Densities of states near the Fermi level, calculated for crystals that contain aluminium

We calculated densities of states near the Fermi level for 11 crystals that contain aluminium with LDA, running Elk. The values follow. Relaxation of the structures was done earlier, with PBEsol. The mean atomic mass column follows directly from each formula.

```
crystal	structure	mean atomic mass (u)	DOS within 0.2 eV of the Fermi level (states/eV per atom)
La3Al	Cu3Au type	110.9	1.24
TiAlW	Fmm2	86.2	0.83
ScAl2Sb3	P-6m2	77.4	0.47
Al2NiRh	P4/mmm	53.9	0.42
Al2RhRu	P4/mmm	64.5	0.42
Al7Ag	P-6m2	37.1	0.40
Al3Co	Cu3Au type	35.0	0.38
TiNbAlC	P-3m1	44.9	0.31
Sc3AlC	Pm-3m	34.8	0.26
AlCuAg2	P3m1	76.6	0.20
ScAl2P3	P-6m2	32.0	0.20
```

Mean atomic mass and density of states near the Fermi level tend to rise together in this table. AlCuAg2 and Al7Ag go against this tendency. The mean atomic mass of AlCuAg2 is 76.6 u and that of Al7Ag is 37.1 u, but the density of states near the Fermi level of AlCuAg2, 0.20 states/eV per atom, is lower than that of Al7Ag, 0.40 states/eV per atom.